We calculated the lattice parameter a and minimum direct gap of 7 crystals of space group I2_12_12_1 that contain phosphorus with PBEsol in VASP 6.6.1. The results are collected in the table below. The mean atomic mass follows from the chemical formula alone, so it is not a calculated result.

| crystal | mean atomic mass (u) | a (Å) | minimum direct gap (eV) |
|---|---|---|---|
| InCuPI | 84.06 | 5.747 | 0.4 |
| InAgPBr | 83.39 | 6.057 | 0.5 |
| MgSnSbP | 73.94 | 6.066 | 0.4 |
| CdSiAsP | 61.60 | 5.720 | 1.1 |
| InCuPCl | 61.20 | 5.683 | 0.4 |
| CaSiAsP | 43.51 | 6.703 | 1.2 |
| PNO | 20.33 | 4.475 | 5.6 |

The mean minimum direct gap is 0.4 eV for the 3 crystals that contain indium and 2.1 eV for the crystals that do not. As a rule of thumb for this table, the higher the mean atomic mass, the smaller the minimum direct gap. Not every pair of crystals follows it. InAgPBr and InCuPCl do not follow this tendency. InAgPBr has the higher mean atomic mass (83.39 u against 61.20 u), but its minimum direct gap is larger (0.5 eV against 0.4 eV).